Band gaps for a set of crystals of space group R3c

We calculated the band gaps of 8 crystals of space group R3c with SCAN, using GPAW 26.7.0, and collected the results in the table below. For the structures, we relied on a prior relaxation with PBE. The mean atomic mass column is derived from the formula alone and is not part of the computed results.

| crystal | band gap (eV) | mean atomic mass (u) |
|---|---|---|
| CrRuO3 | 0.555 | 40 |
| YCoO3 | 1.345 | 39 |
| CrFeO3 | 1.407 | 31 |
| BiFeO3 | 1.934 | 63 |
| YFeO3 | 2.133 | 39 |
| AlBiO3 | 3.115 | 57 |
| LiNbO3 | 3.997 | 30 |
| LiTaO3 | 4.136 | 47 |

The band gap and the mean atomic mass appear unrelated in this table, at least in any clear way.